# Crystals of three elements: volume per atom and band gap

Volume per atom and band gap, calculated with WC in GPAW, for 18 crystals of three elements. Values are below. Mean atomic mass here is a formula value, not an output of the runs.

| crystal | volume per atom (Å³) | band gap (eV) | mean atomic mass (u) |
|---|---|---|---|
| Rb2TeBr6 (Fm-3m) | 34.43 | 1.84 | 86.4 |
| Ba3SnO4 (Amm2) | 19.93 | 1.48 | 74.3 |
| TiCu4Pt (F-43m) | 12.66 | 0.00 | 82.9 |
| CaAl2S4 (spinel) | 20.77 | 2.40 | 31.8 |
| Si5SnC6 (P31m) | 11.17 | 2.33 | 27.6 |
| ZnGeO3 (R3c) | 9.60 | 1.57 | 37.2 |
| CsNbO3 (P4mm) | 17.57 | 1.64 | 54.8 |
| ZnFe3C (Pm-3m) | 10.47 | 0.00 | 49.0 |
| In2CuAg (P-3m1) | 20.16 | 0.00 | 100.3 |
| Bi2SeO2 (I4/mmm) | 18.23 | 0.44 | 105.8 |
| ZnSnO3 (R-3) | 11.37 | 1.47 | 46.4 |
| TiTaW2 (Pmmm) | 16.15 | 0.00 | 149.1 |
| Si5PbN8 (F-43m) | 9.38 | 2.31 | 32.8 |
| AgInTe2 (P3m1) | 33.02 | 0.00 | 119.5 |
| In3SbAs2 (P3m1) | 30.10 | 0.00 | 102.7 |
| Mg3ZnO4 (Pm-3m) | 9.49 | 2.22 | 25.3 |
| Zn3SeS2 (I-4m2) | 20.18 | 1.68 | 56.5 |
| Nb2AlCu (Pmmm) | 15.52 | 0.00 | 69.1 |

Trend: larger band gap, lower mean atomic mass. It holds for most rows, not all. Not all pairs follow. For Rb2TeBr6, band gap is 1.84 eV and mean atomic mass is 86.4 u. For ZnFe3C, band gap is 0.00 eV and mean atomic mass is 49.0 u. So the larger band gap comes with the higher mean atomic mass here. Average band gap: 0.00 eV over the 3 crystals that contain indium, 1.29 eV over all others. Band gaps here come from WC. They are usually smaller than measured values.